## Table of mean nearest-neighbour distance and surface energy for films that contain carbon

The table below lists the mean nearest-neighbour distance and surface energy of 10 films that contain carbon, calculated with MACE-MPA-0 in MACE 0.3.16.

```
crystal	crystal structure	film	mean nearest-neighbour distance (Å)	surface energy (J/m²)
Hf2TaC3(001)	I4/mmm	6.9 Å	2.26	2.076
TiTa2C3(001)	Immm	18.8 Å	2.18	3.177
ZrTa4C5(010)	Immm	9.0 Å	2.18	1.953
TaNb2C3(010)	Immm	4.4 Å	2.14	1.810
Si6GeC(010)	Cm	9.1 Å	2.13	1.029
SnGeSiC(11-20)	P3m1	7.5 Å	2.05	0.916
NbC(110)	zinc blende	6.8 Å	2.03	1.805
VWCN(11-20)	R3m	7.5 Å	1.99	2.018
LaNi2B2C(100)	I4/mmm	7.5 Å	1.87	1.511
CaCN2(11-20)	R-3m	3.7 Å	1.50	0.629
```

Crystals with a larger mean nearest-neighbour distance tend to have a higher surface energy as well. Compare Si6GeC(010) and VWCN(11-20): the mean nearest-neighbour distance is 2.13 Å for Si6GeC(010) and 1.99 Å for VWCN(11-20), so Si6GeC(010) has the larger mean nearest-neighbour distance. Its surface energy, however, is lower: 1.029 J/m² against 2.018 J/m². The mean surface energy is 2.254 J/m² over the 4 crystals that contain tantalum and 1.318 J/m² over the rest.